Computed minimum direct gaps of crystals that contain oxygen

I ran PBE calculations in GPAW for 7 crystals that contain oxygen, and the table gives the minimum direct gaps that came out of them. All structures come from an earlier relaxation with r2SCAN. I did not calculate the mean atomic mass. It comes directly from the chemical formula.

```
crystal	structure	minimum direct gap (eV)	mean atomic mass (u)
BaSnO3	cubic perovskite	1.1	60.81
Zr3HfO8	P1	3.8	48.35
Zn2SnO4	Pbam	1.3	44.78
HfTiSi2O8	Pmmm	1.6	34.21
Ti2SiSnO8	Pmmm	1.3	30.88
Al2O3	Pna2_1	5.2	20.39
Al2SiO5	C2/c	6.0	20.26
```

I find the largest minimum direct gap for Al2SiO5, 6.0 eV, and the smallest for BaSnO3, 1.1 eV. On the whole, the mean atomic mass is lower where the minimum direct gap is larger, though not in every case. Compare Zr3HfO8 with Ti2SiSnO8. Although Zr3HfO8 has the larger minimum direct gap, 3.8 eV against 1.3 eV, its mean atomic mass of 48.35 u is higher than that of Ti2SiSnO8, 30.88 u.